**A comparison of maximum shift of a host atom and maximum gap near the Fermi level for point defects in crystals that contain aluminium**

The table below lists the maximum shift of a host atom and maximum gap near the Fermi level of 13 point defects in crystals that contain aluminium, all of which were calculated with r2SCAN in VASP.

| crystal | crystal structure | defect | max. shift of a host atom (Å) | max. gap near the Fermi level (eV) |
|---|---|---|---|---|
| Al5GaAs6 | Pmm2 | Al vacancy (site 2 of 3), cell of 23 atoms | 0.74 | 1.56 |
| ScAl3O6 | Cm | O vacancy (next to 1 Al and 2 Sc), cell of 29 atoms | 0.17 | 2.06 |
| Al2O3 | R3m | Al vacancy (5-fold site), cell of 34 atoms | 0.26 | 4.23 |
| InAlSb2 | P-4m2 | Al vacancy, cell of 31 atoms | 0.29 | 0.74 |
| GaAlAs2 | Cm | As-on-Ga antisite (site 3 of 3), cell of 36 atoms | 0.14 | 0.40 |
| LaTa2AlO8 | C2 | O vacancy (site 2 of 4), cell of 35 atoms | 0.91 | 2.76 |
| Al3InO6 | R3 | Al interstitial, cell of 41 atoms | 0.45 | 3.21 |
| AlGa5As6 | Pm | Ga vacancy (site 1 of 5), cell of 23 atoms | 0.17 | 0.93 |
| AlIn2AsP2 | Imm2 | As vacancy, cell of 29 atoms | 0.48 | 1.11 |
| Al2Se3 | Cc | Al vacancy (site 2 of 2), cell of 29 atoms | 1.27 | 1.18 |
| Al5InN6 | R3 | N vacancy (site 4 of 4), cell of 23 atoms | 0.05 | 2.45 |
| Al3GaP4 | Amm2 | P vacancy (next to 4 Al), cell of 31 atoms | 0.34 | 1.02 |
| AlCuS2 | I-42d | S vacancy, cell of 31 atoms | 0.55 | 2.27 |

For these crystals, the maximum gap near the Fermi level and the maximum shift of a host atom vary without any clear connection to each other. The two ends of the range of maximum shift of a host atom are the Al vacancy in Al2Se3, with the largest maximum shift of a host atom of 1.27 Å, and the N vacancy in Al5InN6, with the smallest maximum shift of a host atom of 0.05 Å.